In this exercise we work with 9 crystals of two elements, whose density and volume per atom were computed at the PBE level in VASP 6.6.1. Mean atomic masses need no calculation of this kind, since they follow from the formula.

```
crystal             mean atomic mass (u)  density (g/cm³)  volume per atom (Å³)
Rb2Si (P4_2/mnm)                    66.3             2.06                 53.54
NaI (CsCl type)                     74.9             3.70                 33.64
SbP (zinc blende)                   76.4             4.00                 31.73
BeSe3 (P6/mmm)                      61.5             4.80                 21.27
Zn3Cl (Cu3Au type)                  57.9             4.81                 19.99
Mo2C3 (Amm2)                        45.6             5.30                 14.28
MoSb2 (Pn-3m)                      113.2             5.53                 34.00
WSi2 (fluorite)                     80.0             7.82                 16.99
AlRu4 (P2_1/m)                      86.3            10.31                 13.89
```

If the rows are compared pairwise, the one with the larger volume per atom usually has the lower density. Compare MoSb2 with BeSe3. With 34.00 Å³ against 21.27 Å³, MoSb2 has the larger volume per atom, and still its density is higher: 5.53 g/cm³ against 4.80 g/cm³. Although MoSb2 has the larger volume per atom, it is the denser of the two. The reason is that its atoms are heavier on average, 113.2 u against 61.5 u for BeSe3, and density is the mean atomic mass divided by the volume per atom.